### A survey of substitution energy and gap between filled and empty levels in sulfur-doped crystals that contain oxygen

The table below lists the calculated substitution energy and gap between filled and empty levels of 7 sulfur-doped crystals that contain oxygen, obtained with PBE in GPAW.

| crystal | crystal structure | defect | substitution energy (eV) | gap between filled and empty levels (eV) |
|---|---|---|---|---|
| Mg3ZnO4 | Pm-3m | S-doped, cell of 32 atoms | 4.546 | 2.0 |
| ZnO | rock salt | S-doped, cell of 32 atoms | 2.606 | 0.6 |
| TiZnCl2O2 | – | S-doped, sheet, cell of 24 atoms | 2.457 | 0.7 |
| Na3BrO | Pm-3m | S-doped, cell of 40 atoms | 2.113 | 0.0 |
| Zn5CdO6 | P3m1 | S-doped, cell of 48 atoms | 1.863 | 0.1 |
| Zn3Cd2O5 | Cm | S-doped, cell of 30 atoms | 1.462 | 0.1 |
| MgH2SeO5 | C2/c | S-doped, cell of 36 atoms | -3.092 | 3.6 |

For these crystals, the substitution energy and the gap between filled and empty levels appear to vary independently of each other. Of all entries, S-doped Mg3ZnO4 shows the highest substitution energy, 4.546 eV, and S-doped MgH2SeO5 the lowest, -3.092 eV.

The defects are neutral, and their energies refer to atoms exchanged with the pure elements.